Below are calculated values of mean nearest-neighbour distance, work function and surface energy for 7 films with (10-10) faces. The calculations used PBEsol in VASP 6.6.1.

| crystal | crystal structure | film | mean nearest-neighbour distance (Å) | work function (eV) | surface energy (J/m²) |
|---|---|---|---|---|---|
| ZrTi2N3(10-10) | P-3m1 | 5.3 Å | 1.95 | 4.109 | 3.0 |
| FeCo(10-10) | R-3m | 4.3 Å | 2.34 | 4.658 | 2.7 |
| IrRu(10-10) | P-3m1 | 9.4 Å | 2.61 | 5.281 | 3.2 |
| PtBi(10-10) | NiAs type | 7.6 Å | 2.78 | 4.251 | 0.8 |
| Ag(10-10) | hcp | 7.5 Å | 2.81 | 4.559 | 1.0 |
| ScHf5(10-10) | P-62m | 4.8 Å | 2.94 | 3.477 | 2.1 |
| BaMg2(10-10) | P6_3/mmc | 5.7 Å | 3.26 | 2.497 | 0.5 |

Where the surface energy is higher, the mean nearest-neighbour distance is mostly smaller. ScHf5(10-10) has a higher surface energy than PtBi(10-10), at 2.1 J/m² against 0.8 J/m². Yet its mean nearest-neighbour distance is larger, at 2.94 Å against 2.78 Å.